The table below lists the calculated density, degree of spin polarisation near the Fermi level and volume per atom of 7 crystals that contain chromium, obtained with PBE in VASP 6.6.1. The mean atomic mass in the table requires no calculation, since it follows from the formula.

| crystal | structure | mean atomic mass (u) | density (g/cm³) | degree of spin polarisation (%) | volume per atom (Å³) |
|---|---|---|---|---|---|
| KYCr2O6 | P-6m2 | 32.80 | 4.621 | 70.3 | 11.79 |
| Cr2HF | P-4m2 | 31.00 | 4.823 | 64.3 | 10.67 |
| CrInFeO4 | R3m | 40.95 | 5.557 | 54.6 | 12.24 |
| CrFeBAs | Pmn2_1 | 48.39 | 7.032 | 28.5 | 11.43 |
| HfCr2CN2 | I4/mmm | 53.75 | 8.650 | 63.8 | 10.32 |
| TaCrN2 | P4/mmm | 65.24 | 10.825 | 10.0 | 10.01 |
| CrW3N4 | R-3m | 82.44 | 13.726 | 15.3 | 9.97 |

Of all entries, CrW3N4 shows the highest density, 13.726 g/cm³, and KYCr2O6 the lowest, 4.621 g/cm³. The mean atomic mass and the density tend to rise together, with a higher mean atomic mass generally accompanied by a higher density. KYCr2O6 does not fit this tendency: its mean atomic mass is higher than that of Cr2HF (32.80 u against 31.00 u), yet its density is lower (4.621 g/cm³ against 4.823 g/cm³). Comparing KYCr2O6 with Cr2HF, the first has the heavier atoms and yet the lower density. This is entirely down to the larger volume per atom, 11.79 Å³ against 10.67 Å³, since density is mean atomic mass over volume per atom. On average, the density comes to 11.067 g/cm³ for the 3 crystals that contain nitrogen and to 5.508 g/cm³ for the others.